The volume per atom and Debye temperature of crystals of three elements

The table below lists the volume per atom and Debye temperature of 14 crystals of three elements. All values were calculated with PET-OMat-S in UPET.

| crystal | structure | volume per atom (Å³) | elastic Debye temperature (K) |
|---|---|---|---|
| Zn4NiCu3 | I4/mmm | 12.702 | 308.06 |
| PtWMo2 | P4/mmm | 15.675 | 334.31 |
| NiPt3Si4 | Cm | 14.536 | 335.98 |
| MgAs3P | Pc | 23.002 | 302.00 |
| YIn2N3 | C2/c | 13.628 | 482.37 |
| In3SbAs2 | Imm2 | 31.838 | 212.66 |
| TaNb3C4 | R-3m | 11.380 | 612.86 |
| CoNi2Pt | R3m | 12.333 | 401.08 |
| VIrSi | half-Heusler | 15.845 | 368.27 |
| Ru4Si3Ge | Pm | 13.969 | 470.72 |
| ZnGeN2 | P3m1 | 11.959 | 539.44 |
| Ni2AuSn | P4/mmm | 14.843 | 255.07 |
| Ge5Sn2C | R3m | 23.355 | 301.09 |
| Ni2RuSi6 | I4/mmm | 13.941 | 371.16 |

- As a general tendency, the Debye temperature is lower where the volume per atom is larger.
- VIrSi and Zn4NiCu3 go against this. With 15.845 Å³, VIrSi has the larger volume per atom (for Zn4NiCu3 it is 12.702 Å³), but the Debye temperature of VIrSi, 368.27 K, is higher than that of Zn4NiCu3, 308.06 K.
- The highest Debye temperature belongs to TaNb3C4 (612.86 K), and the lowest to In3SbAs2 (212.66 K).